For 12 films with (100) faces, the density of states near the Fermi level, work function and surface energy come from calculations with PBE in CP2K. The table collects them.

| crystal | crystal structure | film | DOS within 0.2 eV of the Fermi level (states/eV per atom) | work function (eV) | surface energy (J/m²) |
|---|---|---|---|---|---|
| Ni3IrSi2Ge2(100) | I4mm | 6.9 Å | 0.5 | 4.62 | 0.978 |
| RuMoN2(100) | Pnnm | 7.4 Å | 0.5 | 4.82 | 1.056 |
| ZrPtGe2(100) | Pmn2_1 | 4.1 Å | 0.6 | 4.47 | 1.075 |
| ZrGe(100) | Pnma | 10.6 Å | 0.6 | 2.74 | 1.988 |
| HfIrSi2(100) | Pmn2_1 | 4.0 Å | 0.6 | 4.64 | 1.568 |
| LaPt2SiGe(100) | P4/nmm | 6.5 Å | 0.6 | 3.96 | 1.223 |
| YCoIrSi2(100) | I-4m2 | 6.0 Å | 0.7 | 4.37 | 2.123 |
| Sc2Ni2Sn(100) | P4/mbm | 7.1 Å | 0.7 | 3.42 | 1.409 |
| IrMo(100) | Pmma | 11.1 Å | 0.9 | 4.94 | 2.645 |
| WMoSi4(100) | C2/m | 3.9 Å | 1.1 | 4.55 | 2.378 |
| NbV(100) | Cmmm | 8.0 Å | 1.3 | 3.55 | 2.251 |
| NiRu5(100) | Pmn2_1 | 8.1 Å | 1.5 | 4.43 | 3.052 |

Here the work function and the density of states near the Fermi level seem unrelated. Neither tracks the other in a clear way. The 3 crystals that contain molybdenum have a mean work function of 4.77 eV. The others have a mean of 4.02 eV. Ni3IrSi2Ge2(100) and WMoSi4(100) are close in work function, at 4.62 eV and 4.55 eV. In density of states near the Fermi level they are far apart, at 0.5 states/eV per atom and 1.1 states/eV per atom. At the top of the range in work function is IrMo(100), with 4.94 eV. At the bottom is ZrGe(100), with 2.74 eV.